Calculated effective hole mass and band gap of crystals that contain copper

For 7 crystals that contain copper, VASP calculations at the TASK level give the effective hole mass and band gap shown below. All crystal structures had first been relaxed with HSE06. The mean atomic mass is not a calculated result. It follows from the formula.

| crystal | structure | mean atomic mass (u) | hole mass (mₑ) | band gap (eV) |
|---|---|---|---|---|
| Al2CuAsS2 | I-4m2 | 42.76 | 0.794 | 2.064 |
| CuBSeS | I2_12_12_1 | 46.35 | 0.774 | 2.181 |
| AlCuSe2 | I-42d | 62.12 | 0.747 | 2.359 |
| Al2CuAuSe4 | I-4 | 78.80 | 0.722 | 1.720 |
| GaCuS2 | R-3m | 49.35 | 0.683 | 1.342 |
| Al2CuAsSe2 | I-4m2 | 58.40 | 0.657 | 1.868 |
| Al2CuAsTe2 | I-4m2 | 74.61 | 0.412 | 1.675 |

The effective hole mass is mostly larger where the band gap is larger. Compare AlCuSe2 with Al2CuAsS2. With 2.359 eV, AlCuSe2 has the larger band gap (against 2.064 eV), yet its effective hole mass of 0.747 mₑ is smaller than the 0.794 mₑ of Al2CuAsS2.